Using Quantum ESPRESSO 7.5 with PBEsol, we computed the densities of states near the Fermi level of 7 crystals that contain gold. The table gives the values. All calculations started from structures that had been relaxed with r2SCAN. The column for mean atomic mass came from the formula alone, not from the calculations.

| crystal | mean atomic mass (u) | DOS within 0.2 eV of the Fermi level (states/eV per atom) |
|---|---|---|
| Y2MgAu2Sn (P3m1) | 119.13 | 0.72 |
| LaAlAu (P6_3/mmc) | 120.95 | 1.03 |
| La2MgAu2Sn (P3m1) | 135.80 | 0.75 |
| LaAu (Cmcm) | 167.94 | 0.74 |
| NaAu5 (P6/mmm) | 167.97 | 0.20 |
| KAu5 (P6/mmm) | 170.66 | 0.22 |
| RbAu5 (P6/mmm) | 178.39 | 0.22 |

As a tendency, a higher mean atomic mass went with a lower density of states near the Fermi level in this table. The trend did not hold for La2MgAu2Sn and Y2MgAu2Sn: La2MgAu2Sn had the higher mean atomic mass (135.80 u, against 119.13 u for Y2MgAu2Sn), but its density of states near the Fermi level, 0.75 states/eV per atom, was higher than that of Y2MgAu2Sn, 0.72 states/eV per atom. At the top of the range for density of states near the Fermi level was LaAlAu with 1.03 states/eV per atom. At the bottom was NaAu5 with 0.20 states/eV per atom.